Computed outward shift of the neighbours and defect formation energy of selenium vacancies in crystals that contain selenium

Each row is one of 15 selenium vacancies in crystals that contain selenium. The columns hold outward shift of the neighbours and defect formation energy. The values come from PET-MAD-S 1.6 calculations run in UPET.

| crystal | crystal structure | defect | mean outward shift of neighbours (Å) | defect formation energy (eV) |
|---|---|---|---|---|
| Zn5TeSe3S | Imm2 | Se vacancy (site 2 of 3), cell of 29 atoms | -0.140 | 4.14 |
| HfTeSe | – | Se vacancy, sheet, cell of 35 atoms | 0.420 | 3.38 |
| ZnCd2TeSe2 | P3m1 | Se vacancy (next to 3 Cd and 1 Zn), cell of 23 atoms | -0.109 | 3.31 |
| TaMoSe4 | – | Se vacancy (next to 2 Mo and 1 Ta), sheet, cell of 35 atoms | 0.047 | 3.13 |
| NaCuSe | P4/nmm | Se vacancy, cell of 23 atoms | -0.401 | 2.97 |
| TaMo3Se8 | – | Se vacancy (site 4 of 4), sheet, cell of 35 atoms | -0.009 | 2.92 |
| GaCd2AgSe4 | Pmn2_1 | Se vacancy (site 2 of 3), cell of 31 atoms | -0.600 | 2.66 |
| Pb3TeSe2 | P2/m | Se vacancy (site 3 of 3), cell of 23 atoms | -0.139 | 2.46 |
| WSeS | – | Se vacancy, sheet, cell of 35 atoms | 0.002 | 2.41 |
| SnPbSe2 | R-3m | Se vacancy, cell of 27 atoms | -0.073 | 2.29 |
| SrAgBiSe3 | P2_1/m | Se vacancy (next to 1 Ag, 2 Bi and 3 Sr), cell of 23 atoms | -0.129 | 2.28 |
| SrHfSe6 | – | Se vacancy (13-fold site), sheet, cell of 31 atoms | -0.045 | 1.63 |
| TiSe | NiAs type | Se vacancy, cell of 35 atoms | -0.086 | 1.51 |
| Sb2TeSe2 | – | Se vacancy (6-fold site), sheet, cell of 34 atoms | 0.015 | 1.40 |
| TaSn2SeS5 | – | Se vacancy, sheet, cell of 35 atoms | 0.114 | 1.16 |

Sorting by defect formation energy gives no clear order in outward shift of the neighbours. The outward shift of the neighbours ranges from -0.600 Å for the Se vacancy in GaCd2AgSe4 to 0.420 Å for the Se vacancy in HfTeSe. Each defect energy assumes exchange of atoms with the pure elements. No charged defects are considered.